The outward shift of the neighbours and maximum shift of a host atom shown here for 9 copper vacancies come from EAM calculations run in LAMMPS.

| crystal | crystal structure | defect | mean outward shift of neighbours (Å) | max. shift of a host atom (Å) |
|---|---|---|---|---|
| Cu | hcp | Cu vacancy, +2% biaxial strain in the (0001) plane, cell of 35 atoms | -0.02 | 0.03 |
| Al5Cu | Cmmm | Cu vacancy, cell of 35 atoms | 0.00 | 0.04 |
| NiCu | R-3m | Cu vacancy, cell of 31 atoms | -0.04 | 0.05 |
| AlCu3 | P2_1/m | Cu vacancy (next to 1 Al and 11 Cu), cell of 31 atoms | -0.02 | 0.05 |
| Al3Cu2 | Immm | Cu vacancy, cell of 34 atoms | -0.02 | 0.06 |
| Al3Cu | C2/m | Cu vacancy, cell of 47 atoms | -0.01 | 0.06 |
| CuPt | R-3m | Cu vacancy, cell of 31 atoms | -0.04 | 0.07 |
| AlCu | C2/m | Cu vacancy (site 1 of 3), cell of 29 atoms | -0.06 | 0.16 |
| NiCuPt | half-Heusler | Cu vacancy, cell of 23 atoms | -0.23 | 0.67 |

The table shows a tendency for a larger maximum shift of a host atom to go along with a smaller outward shift of the neighbours. The Cu vacancy in Al3Cu2 and the Cu vacancy in NiCu go against this tendency. The maximum shift of a host atom of the Cu vacancy in Al3Cu2 is larger (0.06 Å against 0.05 Å), but its outward shift of the neighbours is larger (-0.02 Å against -0.04 Å).